## Crystals that contain silver: elastic constant C13 and density

For 11 crystals that contain silver, elastic constant C13 and density were calculated with MACE-MPA-0 using MACE. The results are given below.

| crystal | C13 (GPa) | density (g/cm³) |
|---|---|---|
| InCoAgPd3 (P3m1) | 80 | 10.302 |
| MnCuAg2 (P4/mmm) | 95 | 8.695 |
| InAg5PO6 (P312) | 88 | 7.544 |
| Al3Ni2Ag3 (P4mm) | 89 | 7.222 |
| Cu3AgO2 (R-3m) | 63 | 6.291 |
| TiAlAg (I4mm) | 97 | 6.154 |
| InAgSO (P3m1) | 57 | 5.514 |
| Li4AlAgPd2 (R-3m) | 26 | 5.488 |
| Al3CuAg (P3m1) | 56 | 5.058 |
| RbAg3O2 (P-3m1) | 4 | 4.875 |
| GaCd2AgS4 (I-42m) | 46 | 4.536 |

The highest elastic constant C13 in the table belongs to TiAlAg (97 GPa), the lowest to RbAg3O2 (4 GPa). Crystals with a higher density tend to have a higher elastic constant C13 as well. The tendency does not hold for InCoAgPd3 compared with TiAlAg. With density values of 10.302 g/cm³ and 6.154 g/cm³, their elastic constants C13 are 80 GPa and 97 GPa, so the elastic constant C13 of InCoAgPd3 is lower.